**Overview of the calculated ionisation energy and minimum direct gap of films with (010) faces**

Listed below are the ionisation energy and minimum direct gap of 10 films with (010) faces, as calculated with PBE0@PBE using GPAW. The geometries were not relaxed in these calculations but had been optimized earlier with PBEsol.

| crystal | crystal structure | film | ionisation energy (eV) | minimum direct gap (eV) |
|---|---|---|---|---|
| Ga5InAs6(010) | Cm | 6.1 Å | 5.71 | 1.851 |
| Al2GaIn3N6(010) | Cm | 14.9 Å | 6.35 | 2.423 |
| SiGe(010) | Cm | 7.9 Å, H-capped | 5.31 | 2.490 |
| GaAlAs2(010) | Pmc2_1 | 20.8 Å | 5.81 | 2.498 |
| Ca2ZrSnS6(010) | P2_1/c | 7.0 Å | 6.87 | 2.955 |
| AlGa2AsP2(010) | Imm2 | 7.8 Å | 6.12 | 3.072 |
| Zn2Cd2TeSe3(010) | Cm | 6.3 Å | 6.54 | 3.351 |
| Zn2SeS(010) | Cm | 9.7 Å | 6.99 | 4.068 |
| ZrHfO4(010) | P2_1/m | 7.2 Å | 7.39 | 6.370 |
| BaCl2(010) | Pnma | 4.7 Å | 9.23 | 7.953 |

The ionisation energies and minimum direct gaps in the table are broadly correlated: crystals with a higher ionisation energy mostly show a larger minimum direct gap. One deviation from the trend is found when Al2GaIn3N6(010) is compared with GaAlAs2(010): with a higher ionisation energy (6.35 eV against 5.81 eV), Al2GaIn3N6(010) nevertheless has a minimum direct gap that is smaller (2.423 eV against 2.498 eV).

Among the crystals in the table, 4 contain gallium. Their mean minimum direct gap is 2.461 eV, while that of the others is 4.531 eV. With 7.953 eV, BaCl2(010) has the largest minimum direct gap of all crystals in the table, whereas the minimum direct gap of Ga5InAs6(010) is smallest, at 1.851 eV.